### Crystals with the rock-salt structure: Fermi velocity and mean nearest-neighbour distance

Below are the Fermi velocity and mean nearest-neighbour distance of 12 crystals with the rock-salt structure. They were calculated, not measured. The method was optB86b-vdW, and the program was VASP. The column of mean atomic mass was not calculated. It is derived from each formula.

```
crystal  mean Fermi velocity (×10⁵ m/s)  mean nearest-neighbour distance (Å)  mean atomic mass (u)
TiC                                5.62                               2.1595                    30
CrN                                1.90                               2.0566                    33
CoO                                1.30                               2.0917                    37
NbC                                8.02                               2.2359                    52
ZrN                               10.20                               2.2890                    53
MoC                                5.80                               2.1789                    54
AgF                                2.07                               2.4646                    63
CdO                                2.19                               2.3683                    64
MgSn                               9.67                               2.9756                    72
InS                                7.61                               2.8217                    73
SnP                               13.23                               2.7858                    75
HfGe                               4.73                               2.7086                   126
```

- Where the mean atomic mass is higher, the mean nearest-neighbour distance is mostly larger too.
- HfGe does not fit this pattern when set beside MgSn. Its mean atomic mass is higher, 126 u against 72 u. Its mean nearest-neighbour distance is smaller, 2.7086 Å against 2.9756 Å.
- The mean nearest-neighbour distance ranges from 2.0566 Å for CrN to 2.9756 Å for MgSn.